### The maximum zone-centre phonon frequency without LO shift, volume per atom and band gap of crystals of space group R-3

The table summarizes PBEsol results from CP2K for the maximum zone-centre phonon frequency without LO shift, volume per atom and band gap of 12 crystals of space group R-3.

| crystal | max. phonon at Γ, no LO shift (cm⁻¹) | volume per atom (Å³) | band gap (eV) |
|---|---|---|---|
| PdSnBr6 | 223.91 | 28.543 | 0.0 |
| PdSnCl6 | 252.78 | 23.963 | 0.0 |
| AlGaSe3 | 311.84 | 21.332 | 0.0 |
| AlGaS3 | 394.68 | 17.752 | 1.4 |
| TaSn2BiO6 | 731.99 | 14.848 | 2.0 |
| ScInO3 | 602.21 | 13.211 | 2.8 |
| CaHgC2O6 | 1374.79 | 12.425 | 2.0 |
| HfSn3O8 | 655.86 | 11.524 | 1.5 |
| GeSn3O8 | 641.89 | 10.971 | 0.4 |
| Al3InO6 | 675.44 | 10.648 | 3.5 |
| SiSn3O8 | 690.87 | 10.490 | 0.7 |
| ScAlO3 | 712.33 | 9.811 | 4.6 |

At one end of the range sits CaHgC2O6, with a maximum zone-centre phonon frequency without LO shift of 1374.79 cm⁻¹. At the other end is PdSnBr6, with 223.91 cm⁻¹. There is a general trend for the maximum zone-centre phonon frequency without LO shift to be higher where the band gap is larger. ScInO3 does not fit this tendency: its band gap is larger than that of SiSn3O8 (2.8 eV against 0.7 eV), yet its maximum zone-centre phonon frequency without LO shift is lower (602.21 cm⁻¹ against 690.87 cm⁻¹).